Here are 12 crystals that contain platinum with their Grüneisen parameter, density, density of states near the Fermi level and minimum optical phonon frequency. These values come from PBEsol calculations run in VASP.

```
crystal      structure  Grüneisen parameter at 300 K  density (g/cm³)  DOS within 0.2 eV of the Fermi level (states/eV per atom)  min. optical phonon at Γ (cm⁻¹)
Al2Pt     antifluorite                           1.5            8.071                                                      0.390                              239
LiAl2Pt        Heusler                           1.8            7.728                                                      0.240                              197
Li2PtSb          F-43m                           1.9            8.886                                                      0.298                              121
PtGe2         fluorite                           2.0           10.478                                                      0.419                              165
PtGe              Pnma                           2.1           13.743                                                      0.249                               48
AlCuPt            Imm2                           2.2           11.818                                                      0.288                              124
PtWMo2          P4/mmm                           2.4           15.576                                                      0.807                              127
TiAlCuPt         F-43m                           2.4            9.819                                                      0.395                               95
AuPt3       Cu3Au type                           2.6           20.992                                                      1.050                              116
AlPt5P          P4/mmm                           2.7           16.601                                                      0.139                               69
Cu2Pt      cubic Laves                           2.8           14.325                                                      0.340                               57
Pt3Sn       Cu3Au type                           3.2           18.187                                                      0.296                               91
```

The Grüneisen parameter ranges from 1.5 for Al2Pt up to 3.2 for Pt3Sn. Looking down the columns, crystals with a higher density usually also show a larger Grüneisen parameter.

Compare PtGe with TiAlCuPt. Although PtGe has the higher density, 13.743 g/cm³ against 9.819 g/cm³, its Grüneisen parameter of 2.1 is smaller than that of TiAlCuPt, 2.4. We see the same kind of exception with AuPt3 and Cu2Pt. Although the density of AuPt3 is higher (20.992 g/cm³ against 14.325 g/cm³), its Grüneisen parameter is smaller: 2.6 for AuPt3 versus 2.8 for Cu2Pt.